Comparison of mean nearest-neighbour distance, density and density of states near the Fermi level across crystals that contain indium

Listed below are the mean nearest-neighbour distance, density and density of states near the Fermi level of 7 crystals that contain indium. None of the values is taken from experiment: each was calculated with PBE, with GPAW 26.7.0 used for the runs.

```
crystal    structure  mean nearest-neighbour distance (Å)  density (g/cm³)  DOS within 0.2 eV of the Fermi level (states/eV per atom)
InAuSb2         C2/m                                2.862            9.046                                                        0.5
Rb2InAuI6     P4/mmm                                3.173            4.846                                                        0.1
In3Sn2          C2/m                                3.316            7.043                                                        0.5
Lu2InNi2      P4/mbm                                2.701           10.160                                                        0.6
InAu2       P6_3/mmc                                2.837           14.251                                                        0.3
InAuO           Cmme                                2.167            8.426                                                        0.1
In2Ag3Sn2       C2/m                                2.952            8.268                                                        0.3
```

If the crystals are compared pairwise, the one with the larger mean nearest-neighbour distance mostly has the lower density. The trend does not hold for InAu2 and InAuO: although InAu2 has the larger mean nearest-neighbour distance of the two (2.837 Å against 2.167 Å), its density of 14.251 g/cm³ is higher than the 8.426 g/cm³ of InAuO.

Of the crystals listed, InAu2 has the highest density (14.251 g/cm³), while Rb2InAuI6 has the lowest density (4.846 g/cm³). Although the mean nearest-neighbour distance is almost equal for InAuSb2 (2.862 Å) and InAu2 (2.837 Å), a clear difference in density is found, 9.046 g/cm³ compared with 14.251 g/cm³.